For 8 crystals of space group Pm that contain sulfur, I calculated the lattice parameter c, band gap and density with HSE06+D3 in VASP 6.6.1, and the results are in the table below.

| crystal | c (Å) | band gap (eV) | density (g/cm³) |
|---|---|---|---|
| Mo2SeS3 | 6.573 | 1.50 | 5.6 |
| Ga2Bi2Te3S3 | 9.989 | 0.49 | 6.4 |
| HfTiS6 | 9.010 | 1.43 | 4.4 |
| Y2Bi2Te3S3 | 10.279 | 1.16 | 5.9 |
| ZrTiS6 | 9.043 | 1.45 | 3.5 |
| Al2Bi2Te3S3 | 10.115 | 0.94 | 5.9 |
| Bi2Sb2Te3S3 | 10.394 | 0.57 | 6.3 |
| In2Bi2Te3S3 | 10.080 | 0.96 | 6.4 |

- Of all the crystals here, Mo2SeS3 has the largest band gap (1.50 eV) and Ga2Bi2Te3S3 the smallest (0.49 eV).
- There is a tendency for a larger band gap to come with a lower density.
- In2Bi2Te3S3 doesn't follow this. Its band gap is larger than that of Bi2Sb2Te3S3 (0.96 eV against 0.57 eV), yet its density, 6.4 g/cm³, is higher than the 6.3 g/cm³ of Bi2Sb2Te3S3.
- With one element moving down its group, as in Al2Bi2Te3S3 0.94 eV, Ga2Bi2Te3S3 0.49 eV, In2Bi2Te3S3 0.96 eV, the band gap changes direction along the way.